### Summary of net spin moment per atom and work function in films with (100) faces

Using Quantum ESPRESSO with PBEsol, we computed the net spin moment per atom and work function of 9 films with (100) faces. The table summarizes the results.

```
crystal       crystal structure                    film  net moment per atom (μB)  work function (eV)
CaMnZn2(100)             P4/nmm                   4.0 Å                     0.819                2.73
SrFe2O3(100)               Cmmm                   7.7 Å                     1.000                3.06
FeBiI(100)               Pmn2_1                   3.7 Å                     0.705                4.14
NbVO4(100)                 Imm2                   5.9 Å                     0.333                4.19
MnFeNi3(100)                  –  7 Å, Mn at the surface                     1.700                4.30
AlCoRu(100)                I4mm                   7.1 Å                     0.477                4.40
Co6Pd(100)                 C2/m                  11.7 Å                     1.536                4.43
Ni2Cu(100)               I4/mmm                   4.9 Å                     0.381                4.51
Co3Pd(100)                 Imm2                   3.9 Å                     1.541                4.67
```

The largest net spin moment per atom in the table belongs to MnFeNi3(100) (1.700 μB), the smallest to NbVO4(100) (0.333 μB). In this table, net spin moment per atom and work function show no clear relation.